## Results for films that contain germanium: minimum direct gap and electron affinity

Below are minimum direct gap and electron affinity of 11 films that contain germanium, all computed with RPBE using VASP. All crystal structures had been relaxed with PBEsol before these calculations.

```
crystal         crystal structure              film  minimum direct gap (eV)  electron affinity (eV)
Si5Ge(100)                  I-4m2   7.8 Å, H-capped                     1.24                     3.4
Ge3Sn(11-20)                  R3m   8.3 Å, H-capped                     0.99                     3.6
Ca4SiGe(101)               P4/mmm            16.4 Å                     0.67                     2.1
SiGe(010)                    Imm2  19.4 Å, H-capped                     0.55                     3.8
SiGeSn2(11-20)                R3m   8.6 Å, H-capped                     1.21                     3.5
PtGeO3(010)                    Cc            17.6 Å                     0.47                     5.2
SiGeSn(100)                  Ima2   4.1 Å, H-capped                     1.90                     3.0
GeS2(110)                   I-42d             9.8 Å                     2.08                     4.5
SiGeO4(001)                  P2_1            14.0 Å                     2.79                     5.1
Ge2SeS(010)                    Cm             5.8 Å                     0.77                     4.0
Si3Ge(11-20)                  R3m   5.8 Å, H-capped                     1.54                     3.2
```

The electron affinity and the minimum direct gap show no clear relation in this table. PtGeO3(010) shows the largest electron affinity here (5.2 eV), while Ca4SiGe(101) shows the smallest (2.1 eV).